Density, maximum zone-centre phonon frequency without LO shift and formation energy in crystals that contain tantalum

This table holds density, maximum zone-centre phonon frequency without LO shift and formation energy of 15 crystals that contain tantalum. Each value is a PET-OMat-S result from UPET.

| crystal | structure | density (g/cm³) | max. phonon at Γ, no LO shift (cm⁻¹) | formation energy (eV/atom) |
|---|---|---|---|---|
| TaAl5Si2C4 | P-3m1 | 4.76 | 603 | 0.036 |
| HfTaSi8C10 | Cm | 5.15 | 828 | -0.114 |
| TiTaAl8Co2 | Imm2 | 5.33 | 443 | -0.234 |
| TiTaAl2C4 | C2/m | 6.66 | 728 | -0.136 |
| TaNb2P3 | P-6m2 | 7.89 | 394 | -0.967 |
| TaNbCrC3 | Imm2 | 9.39 | 676 | -0.288 |
| Ta2VRu2N5 | P-6m2 | 11.03 | 641 | -0.383 |
| TaAlRu2 | P4/mmm | 11.47 | 351 | -0.653 |
| TaAlRhRu | P4mm | 11.52 | 330 | -0.671 |
| TiTa3Co8 | P-4m2 | 11.74 | 359 | -0.248 |
| TaCu | NiAs type | 12.37 | 360 | 0.618 |
| TaCu | C2/m | 13.19 | 266 | 0.245 |
| Ta3Cd2 | P4/mbm | 13.19 | 258 | 0.666 |
| Ta2CoMo | Heusler | 13.69 | 229 | -0.129 |
| Ta2W2Mo | Cm | 16.32 | 213 | -0.087 |

Maximum zone-centre phonon frequency without LO shift and density tend to move in opposite directions. A higher maximum zone-centre phonon frequency without LO shift usually comes with a lower density. TiTaAl2C4 and TaAl5Si2C4 go against this. TiTaAl2C4 has the higher maximum zone-centre phonon frequency without LO shift (728 cm⁻¹ against 603 cm⁻¹), yet its density is higher: 6.66 g/cm³ against 4.76 g/cm³. Split the table into the 4 crystals that contain carbon and the rest. The mean maximum zone-centre phonon frequency without LO shift is 709 cm⁻¹ in the first group and 349 cm⁻¹ in the second.